A comparison of density of states near the Fermi level and change in volume per atom across point defects in crystals that contain niobium

The table below lists the density of states near the Fermi level and change in volume per atom of 11 point defects in crystals that contain niobium, all calculated with r2SCAN in VASP.

\begin{tabular}{lrrrr}
\hline
crystal & crystal structure & defect & DOS within 0.4 eV of the Fermi level (states/eV per atom) & change in volume (\%) \\
\hline
TaNb2Ru2W & P4mm & V-doped, cell of 24 atoms & 0.9 & -1.1 \\
TaNb5N6 & P-6m2 & 6.67\% Ti & 0.2 & -0.6 \\
TaNbN2 & P-6 & 16.7\% W & 0.2 & -0.4 \\
ZrNbC2 & R-3m & 14.3\% Sc & 0.3 & -0.3 \\
Nb3As & Pm-3n & 25\% Ge & 0.8 & 0.3 \\
KNb4O5F & P4/mmm & C-doped, cell of 33 atoms & 0.3 & 0.4 \\
Nb2SnC & P6\_3/mmc & B-doped, cell of 32 atoms & 0.5 & 0.4 \\
Ti5NbN6 & P-3m1 & Zr-doped, cell of 48 atoms & 0.4 & 0.6 \\
Ta5NbN6 & P-62m & 16.7\% C & 0.1 & 1.0 \\
Ti2NbCN2 & Imm2 & 10\% P & 0.4 & 3.9 \\
Zr3Ti4NbN8 & Pm & 12.5\% S & 0.3 & 7.1 \\
\hline
\end{tabular}

Knowing the change in volume per atom of a crystal in this set says little about its density of states near the Fermi level.